## Substitution energy and distance to the site's neighbours across magnesium-doped crystals

Calculated values of the substitution energy and distance to the site's neighbours are reported here for 21 magnesium-doped crystals. All calculations used PBE as implemented in GPAW.

```
crystal     crystal structure                                                              defect  substitution energy (eV)  mean distance to neighbours (Å)
RbLi2H3                 P-3m1                                          Mg-doped, cell of 24 atoms                      0.90                           2.0762
In2Ge2O7                Fd-3m                                          Mg-doped, cell of 44 atoms                     −0.87                           2.0771
Si4Ge3C                 P-43m                                          Mg-doped, cell of 32 atoms                      0.15                           2.1525
NaLiC2                   Imm2                                          Mg-doped, cell of 32 atoms                      1.19                           2.2252
LiBC                 P6_3/mmc                                          Mg-doped, cell of 54 atoms                      1.22                           2.3799
CaCuP                P6_3/mmc                                          Mg-doped, cell of 24 atoms                      1.02                           2.4347
Cu2ZnSnS4                 I-4                                          Mg-doped, cell of 32 atoms                     −1.37                           2.4571
CrCl3                       –                                   Mg-doped, sheet, cell of 32 atoms                     −0.85                           2.4921
Li4SiGeS6                  Cm                                          Mg-doped, cell of 36 atoms                      0.48                           2.4923
AlInP2                    R3m                                          Mg-doped, cell of 28 atoms                      0.20                           2.5026
Al2InAs3                 P3m1  Mg-doped, −1% biaxial strain in the (0001) plane, cell of 24 atoms                      0.49                           2.5589
ZnCu2GeSe4              I-42m                                          Mg-doped, cell of 32 atoms                     −1.35                           2.5746
Si4Ge3Sn                  R3m                                          Mg-doped, cell of 32 atoms                      0.73                           2.5778
Si4Ge                      Cm                                          Mg-doped, cell of 30 atoms                      2.03                           2.5852
AlGa2As3                I-4m2                                          Mg-doped, cell of 30 atoms                      0.74                           2.5859
SiGe                       Cm                                          Mg-doped, cell of 32 atoms                      1.48                           2.5930
Cu                        fcc                                          Mg-doped, cell of 27 atoms                     −0.19                           2.6201
CaZn2As2                P-3m1                                          Mg-doped, cell of 30 atoms                     −0.72                           2.6222
Si5Sn3                   P3m1                                          Mg-doped, cell of 32 atoms                      1.02                           2.7044
Li2AgSn                 F-43m                                          Mg-doped, cell of 32 atoms                      0.08                           2.9429
BaNa2Si4                 Ima2                                          Mg-doped, cell of 28 atoms                      1.01                           3.5203
```

Comparing substitution energy with distance to the site's neighbours across the table reveals no clear trend. The distance to the site's neighbours ranges from 2.0762 Å for Mg-doped RbLi2H3 to 3.5203 Å for Mg-doped BaNa2Si4.